### Crystals that contain chromium: formation energy, volume per atom and density

Here we list formation energy, volume per atom and density for 7 crystals that contain chromium. The calculations used r2SCAN and were run in the unnamed plane-wave code. Note on mean atomic mass: it is derived from the formula alone.

```
crystal              formation energy (eV/atom)  volume per atom (Å³)  density (g/cm³)  mean atomic mass (u)
CrAl10W (P312)                            −0.13                  14.7             4.74                 42.14
TiCrC2 (R-3m)                             −0.42                   9.1             5.64                 30.97
CrIn2TeO8 (Cmmm)                          −1.64                  11.7             6.34                 44.77
ZrCr2 (P6_3/mmc)                           0.19                  15.0             7.21                 65.07
NbCr2 (cubic Laves)                        0.15                  13.8             7.91                 65.63
Hf2CrWN2 (P4mm)                           −1.19                  12.5            13.76                103.47
ZrTa2CrW2 (C2/m)                           0.21                  17.2            14.02                145.47
```

The table shows a trend. Where the volume per atom is larger, the formation energy is mostly higher. CrAl10W is an exception. Its volume per atom is larger than that of NbCr2 (14.7 Å³ against 13.8 Å³). Yet its formation energy is lower: −0.13 eV/atom against 0.15 eV/atom.